# Point defects in crystals that contain silicon: substitution energy and maximum gap near the Fermi level

So far, 9 point defects in crystals that contain silicon have been calculated with r2SCAN in VASP 6.6.1, and their substitution energy and maximum gap near the Fermi level are listed in the table.

```
crystal       crystal structure                      defect  substitution energy (eV)  max. gap near the Fermi level (eV)
Sr3SiO                     Pnma  Sn-doped, cell of 40 atoms                    −0.892                                 0.5
MgSiP2                    I-42d   S-doped, cell of 40 atoms                     0.409                                 1.6
ZnSiAs2                   I-42d  Cd-doped, cell of 32 atoms                     0.490                                 1.4
SiGe                         P1  As-doped, cell of 48 atoms                     0.539                                 0.7
Ag2HgSiSe2S2                 C2  As-doped, cell of 32 atoms                     1.242                                 0.4
SiGe5N8                    R-3m   B-doped, cell of 28 atoms                     2.193                                 2.7
TiSiC2                       Cm  As-doped, cell of 40 atoms                     2.507                                 0.5
BeSiN2                   Pna2_1  Ge-doped, cell of 32 atoms                     2.665                                 5.8
SiC                        P3m1  Li-doped, cell of 70 atoms                     5.433                                 1.1
```

As far as this table goes, knowing the maximum gap near the Fermi level says little about the substitution energy. At 5.8 eV, the maximum gap near the Fermi level of Ge-doped BeSiN2 is the largest in the set, while As-doped Ag2HgSiSe2S2 comes lowest with 0.4 eV.

All defects considered here are neutral. Their energies refer to atoms exchanged with the pure elements.